We calculated the band gaps of 6 crystals of space group P1 with LDA, using GPAW, and collect the values below. The crystal structures had been relaxed with PBEsol before these calculations. Unlike the other columns, the mean atomic mass comes from the formula and not from the calculations.

| crystal | band gap (eV) | mean atomic mass (u) |
|---|---|---|
| ScInSiGeO7 | 3.26 | 33.9 |
| Mg3Zn2CdO6 | 1.60 | 34.3 |
| MgZnCd2TeS3 | 1.23 | 67.3 |
| AlGaIn2N4 | 0.59 | 47.8 |
| HfSnSe3S | 0.00 | 94.4 |
| Sn2Sb2Te5 | 0.00 | 124.3 |

With mean atomic masses of 33.9 u and 34.3 u, ScInSiGeO7 and Mg3Zn2CdO6 are close in mean atomic mass. Their band gaps differ clearly, at 3.26 eV and 1.60 eV. As the mean atomic mass grows, the band gap tends to fall, though not in every case. MgZnCd2TeS3 and AlGaIn2N4 go against this tendency. MgZnCd2TeS3 has the higher mean atomic mass (67.3 u against 47.8 u), yet its band gap, 1.23 eV, is larger than that of AlGaIn2N4, 0.59 eV. It remains open from these calculations whether all of the crystals can be made, since some exist only on paper.